### A table of density of states near the Fermi level and change in volume per atom for point defects in crystals that contain molybdenum

Here we look at 10 point defects in crystals that contain molybdenum. For each one, the table gives the density of states near the Fermi level and change in volume per atom, calculated with PBEsol using VASP 6.6.1.

| crystal | crystal structure | defect | DOS within 0.4 eV of the Fermi level (states/eV per atom) | change in volume (%) |
|---|---|---|---|---|
| MoSiGe | I4mm | Re-doped, cell of 27 atoms | 0.19 | -0.2 |
| TiMoP2 | Imm2 | As-doped, cell of 36 atoms | 0.29 | 0.7 |
| HfMoSi | Pnma | 12.5% Al | 0.39 | 0.8 |
| Nb3Mo3C5N | P31m | 16.7% Bi | 0.46 | 3.2 |
| Nb2WMoO8 | Pmmm | 4.17% As | 0.46 | 3.4 |
| NbMoAs2 | P-3m1 | Sn-doped, cell of 32 atoms | 0.48 | 1.3 |
| TaMoC2 | P-6m2 | 25% Nb | 0.51 | -0.1 |
| Mo2C | Pbcn | 12.5% B | 0.55 | 0.5 |
| Cr3MoB4 | Amm2 | 11.1% W | 0.62 | 2.2 |
| Mo | bcc | 12.5% W | 0.64 | 0.3 |

The crystal with the highest density of states near the Fermi level is Mo with 12.5% W (0.64 states/eV per atom), and the one with the lowest density of states near the Fermi level is Re-doped MoSiGe (0.19 states/eV per atom). If we compare the density of states near the Fermi level with the change in volume per atom, no clear pattern appears. Knowing one of them here does not tell us much about the other.